## Computed change in volume per atom, distance to the site's neighbours and substitution energy for a set of boron-doped crystals that contain nitrogen

We calculated the change in volume per atom, distance to the site's neighbours and substitution energy of 14 boron-doped crystals that contain nitrogen with PET-OMAD-S, using UPET, and collect the results in the table below.

| crystal | crystal structure | defect | change in volume (%) | mean distance to neighbours (Å) | substitution energy (eV) |
|---|---|---|---|---|---|
| CaN2 | I4/mmm | B-doped, cell of 24 atoms | 1.95 | 1.308 | 0.5 |
| GaAlN2 | P3m1 | B-doped, cell of 36 atoms | −3.26 | 1.649 | 0.0 |
| GaN | wurtzite | B-doped, cell of 36 atoms | −3.18 | 1.651 | 0.2 |
| Ti2AlN | P6_3/mmc | B-doped, cell of 32 atoms | 1.70 | 2.116 | 3.5 |
| Ti2NbCN2 | P3m1 | B-doped, cell of 24 atoms | 0.83 | 2.170 | 0.7 |
| TiW3C2N2 | P3m1 | B-doped, cell of 32 atoms | 0.40 | 2.192 | −0.2 |
| WN | WC type | B-doped, cell of 36 atoms | 0.39 | 2.194 | −0.8 |
| NbMo3C2N2 | P3m1 | B-doped, cell of 32 atoms | 0.57 | 2.215 | 0.2 |
| HfTi2CN2 | I4/mmm | B-doped, cell of 30 atoms | 0.77 | 2.216 | 1.3 |
| Nb2MoN3 | P-6m2 | B-doped, cell of 24 atoms | 0.86 | 2.216 | 1.0 |
| ZrTiCN | R3m | B-doped, cell of 28 atoms | 0.80 | 2.251 | 1.1 |
| Zr2AlN | P6_3/mmc | B-doped, cell of 32 atoms | 1.54 | 2.297 | 2.9 |
| Zr8C3N5 | Cm | B-doped, cell of 48 atoms | 0.47 | 2.324 | 1.0 |
| Zr4C3N | R-3m | B-doped, cell of 32 atoms | 0.69 | 2.356 | 1.3 |

The highest substitution energy in the table belongs to B-doped Ti2AlN (3.5 eV) and the lowest substitution energy to B-doped WN (−0.8 eV). A larger change in volume per atom is, for most of the crystals, accompanied by a higher substitution energy. For B-doped CaN2 and B-doped HfTi2CN2 the trend is reversed: B-doped CaN2 has the larger change in volume per atom of the two (1.95 % against 0.77 %), while its substitution energy is lower (0.5 eV against 1.3 eV).

The defects were treated as neutral, and their energies are referenced to atoms exchanged with the pure elements.